### Change in volume per atom, density of states near the Fermi level and distance to the site's neighbours: calculated values for point defects in crystals that contain oxygen

For 9 point defects in crystals that contain oxygen, the change in volume per atom, density of states near the Fermi level and distance to the site's neighbours were calculated with vdW-DF-cx in SIESTA. The results are listed in the table below.

```
crystal    crystal structure                      defect  change in volume (%)  DOS within 0.4 eV of the Fermi level (states/eV per atom)  mean distance to neighbours (Å)
LiO8                    C2/m   N-doped, cell of 36 atoms                  1.19                                                       0.26                             1.18
ZnCuO2                   R3m                    14.3% In                  2.81                                                       0.58                             2.09
SnO                   P4/nmm                    12.5% Sb                 −3.45                                                       0.14                             2.17
Ir3WO8                  Cmmm  As-doped, cell of 24 atoms                  5.38                                                       0.40                             2.22
TaIrO4                Pmn2_1   V-doped, cell of 24 atoms                 −1.44                                                       0.36                             2.02
LiInO                 P4/mmm   N-doped, cell of 24 atoms                  1.03                                                       0.24                             2.20
GaAgSO                  Pmm2                    12.5% Cl                  1.07                                                       0.09                             2.66
IrO2                P4_2/mnm  Ca-doped, cell of 24 atoms                  3.75                                                       0.53                             2.16
Ba2TiRuO6             P4/mmm                     8.33% H                  1.30                                                       0.33                             2.10
```

As a rule, a larger change in volume per atom goes with a higher density of states near the Fermi level, though not in every case. N-doped LiO8 and V-doped TaIrO4 run against this tendency. Although the change in volume per atom of N-doped LiO8 is larger, 1.19 % as against −1.44 %, its density of states near the Fermi level (0.26 states/eV per atom) is lower than that of V-doped TaIrO4 (0.36 states/eV per atom). Another exception is As-doped Ir3WO8. Its change in volume per atom of 5.38 % is larger than the 2.81 % of ZnCuO2 with 14.3% In, yet its density of states near the Fermi level, 0.40 states/eV per atom, is lower than that of ZnCuO2 with 14.3% In (0.58 states/eV per atom).